Each row of the table below is one of 13 crystals with the rock-salt structure. The columns give the elastic constant C12, longitudinal speed of sound and elastic constant C11, which we calculated with MACE-MPA-0 in MACE 0.3.16.

| crystal | C12 (GPa) | longitudinal speed of sound (km/s) | C11 (GPa) |
|---|---|---|---|
| PbTe | 12.1 | 2.9 | 91.4 |
| SnTe | 8.0 | 3.2 | 97.2 |
| NdSe | 16.7 | 3.9 | 171.3 |
| LuS | 33.2 | 4.4 | 247.0 |
| InP | 49.0 | 4.8 | 146.0 |
| PaN | 136.1 | 4.9 | 374.9 |
| AlAs | 46.6 | 5.4 | 152.7 |
| InN | 118.7 | 6.0 | 275.3 |
| YP | 32.5 | 6.4 | 215.3 |
| GeO | 134.2 | 6.6 | 275.5 |
| TaC | 204.4 | 6.8 | 746.0 |
| MgS | 46.3 | 7.3 | 131.5 |
| VN | 187.4 | 8.1 | 496.6 |

When we sorted the crystals by elastic constant C11, the elastic constant C12 mostly rose along with it: where the elastic constant C11 was higher, the elastic constant C12 was usually higher too. The trend breaks for NdSe and MgS. Although the elastic constant C11 of NdSe is higher (171.3 GPa, compared with 131.5 GPa for MgS), the elastic constant C12 of NdSe is lower (16.7 GPa, compared with 46.3 GPa). Of all the crystals, TaC had the highest elastic constant C11 (746.0 GPa), while PbTe had the lowest (91.4 GPa).